Listed here are 11 crystals of space group R-3m together with their Young's modulus, elastic constant C13, elastic constant C33 and elastic constant C44, each value having been calculated at the PBE level in CP2K.

| crystal | Young's modulus (GPa) | C13 (GPa) | C33 (GPa) | C44 (GPa) |
|---|---|---|---|---|
| Ge2TeSe | 101.32 | 33.7 | 91 | 58.9 |
| CaPbF4 | 71.72 | 54.1 | 111 | 34.9 |
| Pb2TeSe | 65.37 | 31.5 | 64 | 39.6 |
| Sn2SeS | 77.00 | 36.8 | 78 | 44.3 |
| KSbS2 | 60.57 | 23.9 | 67 | 25.0 |
| As | 65.72 | 24.7 | 26 | 28.9 |
| Sn2TeSe | 70.93 | 31.3 | 67 | 43.2 |
| KLuF4 | 69.76 | 26.8 | 75 | 27.6 |
| InAg3O2 | 13.64 | 46.5 | 75 | 4.7 |
| NaInF4 | 60.70 | 31.9 | 79 | 29.3 |
| NaScF4 | 74.73 | 33.0 | 82 | 34.1 |

As a rule, those crystals whose elastic constant C13 is higher also have an elastic constant C33 that is higher. Not every pair follows the trend. InAg3O2, whose elastic constant C13 is higher than that of NaScF4 (46.5 GPa versus 33.0 GPa), has an elastic constant C33 of 75 GPa, which is lower than the 82 GPa found for NaScF4. The same irregularity appears in the comparison of Pb2TeSe with KLuF4, where Pb2TeSe combines the higher elastic constant C13 (31.5 GPa, against 26.8 GPa) with an elastic constant C33 that is lower (64 GPa, against 75 GPa). Replacing one element by its heavier congeners gives Ge2TeSe 33.7 GPa, Sn2TeSe 31.3 GPa, Pb2TeSe 31.5 GPa, and the elastic constant C13 changes direction along the way. At the upper end of the range of elastic constants C13 stands CaPbF4 with 54.1 GPa, and at the lower end KSbS2 with 23.9 GPa.